A table of gap between filled and empty levels and defect formation energy for oxygen interstitials

Calculations with PBEsol in Quantum ESPRESSO 7.5 supply the gap between filled and empty levels and defect formation energy of 15 oxygen interstitials, which the following table sets side by side.

<table>
<tr><th>crystal</th><th>crystal structure</th><th>defect</th><th>gap between filled and empty levels (eV)</th><th>defect formation energy (eV)</th></tr>
<tr><td>WO3</td><td>ReO3 type</td><td>O interstitial, cell of 33 atoms</td><td>0.0</td><td>6.41</td></tr>
<tr><td>Ba3ZrTi2O9</td><td>P-3m1</td><td>O interstitial, cell of 31 atoms</td><td>1.1</td><td>4.20</td></tr>
<tr><td>Si3N4</td><td>P6_3/m</td><td>O interstitial, cell of 29 atoms</td><td>3.5</td><td>2.06</td></tr>
<tr><td>Si3GeO8</td><td>C2</td><td>O interstitial, cell of 25 atoms</td><td>3.9</td><td>1.71</td></tr>
<tr><td>Li2IrReO6</td><td>R3</td><td>O interstitial, cell of 41 atoms</td><td>0.1</td><td>1.66</td></tr>
<tr><td>MgZnO2</td><td>R3m</td><td>O interstitial, cell of 29 atoms</td><td>1.8</td><td>1.44</td></tr>
<tr><td>Si2GeN4</td><td>P2_1/m</td><td>O interstitial, cell of 29 atoms</td><td>3.4</td><td>1.25</td></tr>
<tr><td>ZrHfO4</td><td>Cmmm</td><td>O interstitial, cell of 25 atoms</td><td>3.6</td><td>1.18</td></tr>
<tr><td>Pb2BrClF2</td><td>P4mm</td><td>O interstitial, cell of 25 atoms</td><td>2.6</td><td>1.04</td></tr>
<tr><td>InN</td><td>zinc blende</td><td>O interstitial, cell of 33 atoms</td><td>0.0</td><td>0.97</td></tr>
<tr><td>Na3Ag3I2O2</td><td>P-4m2</td><td>O interstitial, cell of 31 atoms</td><td>0.5</td><td>0.24</td></tr>
<tr><td>AlBN2</td><td>P3m1</td><td>O interstitial, −1.6% biaxial strain in the (0001) plane, cell of 37 atoms</td><td>4.0</td><td>-0.06</td></tr>
<tr><td>BaNa4S2Br2</td><td>P4/mmm</td><td>O interstitial, cell of 37 atoms</td><td>2.1</td><td>-1.06</td></tr>
<tr><td>YPtBi</td><td>R3m</td><td>O interstitial, −1.5% biaxial strain in the (111) plane, cell of 25 atoms</td><td>0.0</td><td>-1.57</td></tr>
<tr><td>BaB6</td><td>R-3m</td><td>O interstitial, +3% biaxial strain in the (111) plane, cell of 29 atoms</td><td>0.0</td><td>-2.03</td></tr>
</table>

The highest defect formation energy belongs to the O interstitial in WO3 (6.41 eV) and the lowest to the O interstitial in BaB6 (-2.03 eV). Knowing the defect formation energy of a crystal here tells us little about its gap between filled and empty levels. The defect energies apply to neutral defects and count atoms as exchanged with the pure elements.